Data for crystals of three elements: calculated mean nearest-neighbour distance, minimum direct gap and density

The following data cover 9 crystals of three elements. For each, the table gives the mean nearest-neighbour distance, minimum direct gap and density, calculated with PBEsol in Quantum ESPRESSO 7.5.

```
crystal,mean nearest-neighbour distance (Å),minimum direct gap (eV),density (g/cm³)
SrMnO3 (I4/mcm),2.04,0.5,5.9
HfTi3O8 (C2/m),1.96,2.0,5.7
MgZnO2 (P4mm),2.11,2.9,5.3
In4AsP3 (P-4m2),2.56,0.3,5.0
ScAlN2 (P-3m1),2.13,1.3,4.3
Li3SbO4 (P-43n),1.96,2.4,3.9
ZnSiP2 (I-42d),2.28,1.2,3.5
Na2GeO3 (Cmc2_1),1.93,3.3,3.3
KHF2 (R-3m),1.52,7.0,1.9
```

Broadly, the mean nearest-neighbour distance moves against the minimum direct gap: a larger minimum direct gap mostly goes with a smaller mean nearest-neighbour distance. MgZnO2 and HfTi3O8 show an exception. The minimum direct gap is larger for MgZnO2 (2.9 eV, against 2.0 eV for HfTi3O8), yet the mean nearest-neighbour distance of MgZnO2 is larger: 2.11 Å against 1.96 Å.